Calculated outward shift of the neighbours and maximum shift of a host atom of arsenic vacancies

For 15 arsenic vacancies, the outward shift of the neighbours and maximum shift of a host atom listed here were calculated with PBE, using VASP.

| crystal | crystal structure | defect | mean outward shift of neighbours (Å) | max. shift of a host atom (Å) |
|---|---|---|---|---|
| Al5InAs6 | P-3m1 | As vacancy (site 3 of 3), cell of 35 atoms | 0.202 | 0.21 |
| InAs | zinc blende | As vacancy, cell of 31 atoms | -0.239 | 0.24 |
| AlIn2As2P | P3m1 | As vacancy (next to 1 Al and 3 In), cell of 23 atoms | -0.190 | 0.35 |
| Ga2InAs3 | P3m1 | As vacancy (next to 1 Ga and 3 In), cell of 23 atoms | -0.190 | 0.38 |
| Al2In5As7 | R3m | As vacancy (site 2 of 7), cell of 41 atoms | -0.239 | 0.41 |
| LaSb2As3 | P-6m2 | As vacancy (next to 3 La and 3 Sb), cell of 23 atoms | -0.053 | 0.41 |
| Ga4In3As7 | R3m | As vacancy (site 1 of 7), cell of 41 atoms | -0.260 | 0.45 |
| GaInSbAs | P3m1 | As vacancy (next to 1 Ga and 3 In), cell of 31 atoms | -0.275 | 0.49 |
| Al3InAs4 | P-4m2 | As vacancy (next to 2 Al and 2 In), cell of 31 atoms | -0.192 | 0.50 |
| Ga4SbAs3 | R3m | As vacancy (site 2 of 3), cell of 31 atoms | -0.160 | 0.61 |
| AlGa2Sb2As | Cm | As vacancy (site 2 of 2), cell of 35 atoms | -0.097 | 0.63 |
| In4Sb3As | P-4m2 | As vacancy, cell of 31 atoms | 0.075 | 0.67 |
| GaIn4As3P2 | R3m | As vacancy (site 2 of 3), cell of 29 atoms | -0.121 | 0.85 |
| AlGa4Sb3As2 | R3m | As vacancy (next to 4 Ga), cell of 29 atoms | -0.231 | 0.99 |
| Al3Sb2As | P-4m2 | As vacancy, cell of 23 atoms | -0.096 | 1.02 |

The outward shift of the neighbours ranges from -0.275 Å for the As vacancy in GaInSbAs to 0.202 Å for the As vacancy in Al5InAs6. Across these crystals, the outward shift of the neighbours does not follow the maximum shift of a host atom in any evident way.